**Computed maximum shift of a host atom and maximum gap near the Fermi level of selected lithium interstitials**

Here we collect calculated maximum shift of a host atom and maximum gap near the Fermi level for 10 lithium interstitials. The calculations used PBE and were run in GPAW.

| crystal | crystal structure | defect | max. shift of a host atom (Å) | max. gap near the Fermi level (eV) |
|---|---|---|---|---|
| LiBr | NiAs type | Li interstitial, cell of 49 atoms | 0.49 | 4.81 |
| SiC | wurtzite | Li interstitial, cell of 37 atoms | 0.10 | 2.18 |
| ZnS | I-4m2 | Li interstitial, −1.5% biaxial strain in the (001) plane, cell of 33 atoms | 0.10 | 2.01 |
| AlP | zinc blende | Li interstitial, cell of 55 atoms | 0.06 | 1.59 |
| Ga2S3 | Cc | Li interstitial, cell of 31 atoms | 0.19 | 1.49 |
| Al3As2P | Imm2 | Li interstitial, cell of 31 atoms | 0.07 | 1.42 |
| TiPtSi | half-Heusler | Li interstitial, cell of 25 atoms | 0.07 | 0.92 |
| Si3Ge2 | Cm | Li interstitial, cell of 31 atoms | 0.10 | 0.64 |
| AlInAs2 | P-4m2 | Li interstitial, cell of 33 atoms | 0.07 | 0.52 |
| BaS2 | C2/c | Li interstitial, cell of 25 atoms | 0.35 | 0.23 |

The Li interstitial in LiBr has the largest maximum shift of a host atom in the table (0.49 Å), and the Li interstitial in AlP the smallest (0.06 Å). We see no clear trend connecting the maximum gap near the Fermi level to the maximum shift of a host atom here. Of the crystals in the table, 3 contain aluminium. Their mean maximum shift of a host atom is 0.07 Å, while the others average 0.20 Å.